**Values of lattice parameter a and density for crystals of space group P-6m2 that contain selenium**

This table lists the lattice parameter a and density of 7 crystals of space group P-6m2 that contain selenium, calculated with rVV10 in the unnamed plane-wave code.

| crystal | a (Å) | density (g/cm³) |
|---|---|---|
| InSe | 4.120 | 5.25 |
| MgPbSe2 | 4.287 | 4.80 |
| Ti3MoSe8 | 3.485 | 5.38 |
| MgSnSe2 | 4.230 | 3.79 |
| GaAgSeS | 3.955 | 4.72 |
| NbW2MoSe8 | 3.391 | 7.57 |
| MoSn3Se8 | 3.759 | 6.03 |

Among these, MgPbSe2 has the largest lattice parameter a (4.287 Å) and NbW2MoSe8 has the smallest lattice parameter a (3.391 Å). Crystals with a larger lattice parameter a tend to have a lower density. Compare InSe with GaAgSeS. Although the lattice parameter a of InSe is larger (4.120 Å against 3.955 Å), its density is higher, at 5.25 g/cm³ against 4.72 g/cm³. For the 3 crystals that contain molybdenum, the mean lattice parameter a comes to 3.545 Å. The remaining crystals average 4.148 Å.